We report the density of states near the Fermi level and work function of 6 films with (001) faces. Each value was calculated with PBEsol, as implemented in VASP.

```
crystal          crystal structure                     film  DOS within 0.2 eV of the Fermi level (states/eV per atom)  work function (eV)
CoCu(001)                     P2/m                    6.1 Å                                                       1.04                5.00
Pd4Si3Ge(001)                    –  12 Å, Ge at the surface                                                       0.39                4.52
MoGe2(001)                    Pnma                    8.5 Å                                                       0.49                4.04
Mg2MnB6(001)                  C2/m                   12.3 Å                                                       0.33                3.68
MgMn2AlGe2(001)                  –  12 Å, Mg at the surface                                                       0.40                3.68
LiNi2H3(001)                     –  11 Å, Li at the surface                                                       0.37                3.08
```

A higher density of states near the Fermi level is, in most cases, accompanied by a larger work function. Compared with Pd4Si3Ge(001), MoGe2(001) has a higher density of states near the Fermi level (0.49 states/eV per atom against 0.39 states/eV per atom) but a smaller work function (4.04 eV against 4.52 eV), contrary to the trend. CoCu(001) has the largest work function in the table, and LiNi2H3(001) has the smallest work function.